## Films with (11-20) faces: band gap, ionisation energy and electron affinity

Each of the 9 films with (11-20) faces below appears with its band gap, ionisation energy and electron affinity, computed with r2SCAN+D3(BJ)-ATM in the unnamed plane-wave code. With PBE, the crystal structures had been relaxed prior to the calculations reported here.

```
crystal              crystal structure             film  band gap (eV)  ionisation energy (eV)  electron affinity (eV)
Zn2Hg3Te3Se2(11-20)                R3m            8.9 Å           1.17                   5.459                   4.286
ZnHg2SeS2(11-20)                  P3m1            4.2 Å           1.83                   5.972                   4.140
AlIn4Sb3N2(11-20)                  R3m            8.3 Å           0.15                   4.651                   4.499
Ga5As4P(11-20)                     R3m            8.1 Å           1.38                   5.296                   3.920
Al2Ga3AsP4(11-20)                  R3m            7.9 Å           1.57                   5.706                   4.139
CsKPtBr3Cl3(11-20)                 R3m            7.5 Å           2.17                   6.944                   4.774
Ge3Sn(11-20)                       R3m  4.2 Å, H-capped           1.82                   5.119                   3.295
AlInAs2(11-20)                     R3m            6.3 Å           0.72                   5.399                   4.675
MgZn3Se2S2(11-20)                 P3m1            4.0 Å           3.34                   6.411                   3.068
```

At 3.34 eV, the band gap of MgZn3Se2S2(11-20) is the largest in the table, while AlIn4Sb3N2(11-20) has the smallest, 0.15 eV. Where the band gap is larger, the ionisation energy is in most cases higher too. For Ge3Sn(11-20) and Zn2Hg3Te3Se2(11-20), the tendency is reversed. Although Ge3Sn(11-20) has the larger band gap (1.82 eV against 1.17 eV), its ionisation energy of 5.119 eV is lower than that of Zn2Hg3Te3Se2(11-20), 5.459 eV. A mean band gap of 0.81 eV holds for the 3 crystals that contain aluminium, against 1.95 eV for all others.